Below are 10 films with (001) faces. For each one, the table shows the surface energy, net spin moment per atom and density of states near the Fermi level that come out of our PBE calculations in Quantum ESPRESSO.

```
crystal        crystal structure    film  surface energy (J/m²)  net moment per atom (μB)  DOS within 0.2 eV of the Fermi level (states/eV per atom)
MnO(001)               rock salt  11.1 Å                   0.52                     2.450                                                      0.285
CrTe(001)              rock salt   8.6 Å                   0.31                     1.999                                                      0.367
Nb2MnSi6(001)               C222  19.6 Å                   1.94                     0.094                                                      0.409
Cr3S4(001)                  C2/m  10.8 Å                   1.22                     1.105                                                      0.474
CoSe2(001)                  Pa-3   8.8 Å                   0.41                     0.133                                                      0.501
MnSi(001)                  P2_13   9.0 Å                   2.04                     0.777                                                      0.553
CrMoSiGe(001)               P2_1   9.7 Å                   2.22                     0.337                                                      0.647
Fe4Co(001)                I4/mmm  21.4 Å                   2.61                     2.452                                                      0.812
Fe(001)                      bcc  18.4 Å                   2.47                     2.423                                                      1.013
FeMo2(001)                  Fmmm   6.4 Å                   2.94                     0.786                                                      1.025
```

If we compare any two crystals, the one with the higher density of states near the Fermi level most often has the higher surface energy as well. Compare CoSe2(001) with Nb2MnSi6(001). With 0.501 states/eV per atom against 0.409 states/eV per atom, CoSe2(001) has the higher density of states near the Fermi level, yet its surface energy of 0.41 J/m² comes out lower than the 1.94 J/m² we find for Nb2MnSi6(001).